Crystals that contain iron and their density and mean nearest-neighbour distance

Calculations with SevenNet-0 in SevenNet gave the density and mean nearest-neighbour distance of 15 crystals that contain iron. The table shows the results. The mean atomic mass comes from the chemical formula, not from the calculations.

```
crystal,structure,density (g/cm³),mean nearest-neighbour distance (Å),mean atomic mass (u)
LiFeF4,I4_1/amd,3.3,1.8752,23.13
Rb2LiFeF6,P-3m1,3.5,2.1888,34.77
K2FeAgF6,Fm-3m,3.6,2.2306,35.59
FePO4,Cmcm,3.7,1.6128,25.14
SrFeCO2,P4/mmm,5.3,2.0680,37.49
LaFeO3,R-3c,6.4,2.1039,48.55
Fe6Si3Ge2Sn,P3m1,6.7,2.4022,56.94
Ba2TaFeO6,P4/mmm,7.2,2.1706,60.74
YFeNi4,P-6m2,7.6,2.4992,63.25
FeSnBi2O6,Cm,7.7,2.0650,68.85
Fe4SbP,P4mm,7.8,2.3409,62.69
Fe3C,Pnma,7.9,1.9749,44.89
FeNi3,I4/mmm,8.7,2.4966,57.98
Fe3Co3Ni4,P4mm,8.8,2.4665,57.91
FeNi3,R-3m,8.8,2.4871,57.98
```

A mean density of 3.5 g/cm³ holds for the 3 crystals that contain fluorine. The other crystals have a mean density of 7.2 g/cm³. The mean atomic mass tends to follow the density. When the density is higher, the mean atomic mass is mostly higher. Fe3Co3Ni4 and YFeNi4 go against this trend. Fe3Co3Ni4 has the higher density of the two, 8.8 g/cm³ against 7.6 g/cm³. Yet its mean atomic mass is lower: 57.91 u against 63.25 u. The volume per atom of YFeNi4 is 13.9 Å³, against 10.9 Å³ for Fe3Co3Ni4. This explains why YFeNi4 is the less dense of the two, even with its heavier atoms. The calculations say nothing about whether these crystals can be made. Some of them exist only on paper.